Results for films that contain silicon: band gap and electron affinity

The table lists the band gap and electron affinity of 9 films that contain silicon. All values were calculated with PBEsol in VASP.

| crystal | crystal structure | film | band gap (eV) | electron affinity (eV) |
|---|---|---|---|---|
| SiN2(001) | Pa-3 | 6.7 Å | 3.111 | 2.710 |
| Si3Ge(11-20) | P3m1 | 3.9 Å, H-capped | 2.836 | 2.735 |
| SiO2(100) | I4_1/amd | 3.5 Å | 4.960 | 3.133 |
| SiGe5(100) | Imm2 | 6.0 Å, H-capped | 1.305 | 3.298 |
| SiGe4(001) | C2/m | 8.5 Å, H-capped | 1.292 | 3.505 |
| SiGe(100) | C2/c | 9.6 Å, H-capped | 1.010 | 3.594 |
| ZnSiBiAs(11-20) | R3m | 8.3 Å | 0.209 | 4.422 |
| CdSiP2(110) | I-42d | 18.0 Å | 1.057 | 4.430 |
| In2SiSnO7(010) | Cm | 8.9 Å | 2.117 | 4.929 |

SiO2(100) has the largest band gap of the table, 4.960 eV. ZnSiBiAs(11-20) has the smallest, 0.209 eV. The table shows a tendency. A larger band gap usually comes with a smaller electron affinity. An exception appears with In2SiSnO7(010) and SiGe(100). With 2.117 eV, In2SiSnO7(010) has the larger band gap, while SiGe(100) has 1.010 eV. The electron affinity of In2SiSnO7(010), 4.929 eV, is larger than the 3.594 eV of SiGe(100).